**The density, formation energy and volume per atom of crystals that contain aluminium**

For 11 crystals that contain aluminium, the density, formation energy and volume per atom were calculated with PET-MAD-S 1.6 in UPET. The values are collected in the following table. The mean atomic mass requires no calculation, since it is determined by the formula alone.

```
crystal              density (g/cm³)  formation energy (eV/atom)  mean atomic mass (u)  volume per atom (Å³)
Zn3AlGa4 (Imm2)                 5.88                      0.0536                 62.75                17.715
AlSb (zinc blende)              4.18                     -0.2641                 74.37                29.557
Sc2AlGaN4 (P4/mmm)              4.92                     -1.4111                 30.33                10.229
Al4GaSb5 (Imm2)                 4.44                     -0.2560                 78.65                29.431
Hf4AlGa (P4/mcc)               11.29                     -0.3939                135.11                19.878
Hf3Al3C5 (P6_3/mmc)             8.59                     -0.7540                 61.50                11.886
AlIn2As2P (Imm2)                4.74                     -0.4534                 72.91                25.558
AlGa3InSb5 (R3m)                5.27                     -0.2286                 95.98                30.222
Al5Pt (I4/mcm)                  5.53                     -0.4727                 55.00                16.517
Li9Al4 (P-1)                    1.29                     -0.1673                 13.11                16.839
Al3BAs4 (Amm2)                  3.96                     -0.3248                 48.93                20.538
```

The volume per atom and the mean atomic mass tend to rise together: where the volume per atom is larger, the mean atomic mass is mostly higher too. One counterexample is AlSb, whose volume per atom of 29.557 Å³ is larger than that of Hf4AlGa (19.878 Å³). Its mean atomic mass of 74.37 u is nevertheless lower than the 135.11 u found for Hf4AlGa. The largest volume per atom in the table belongs to AlGa3InSb5 (30.222 Å³), the smallest to Sc2AlGaN4 (10.229 Å³).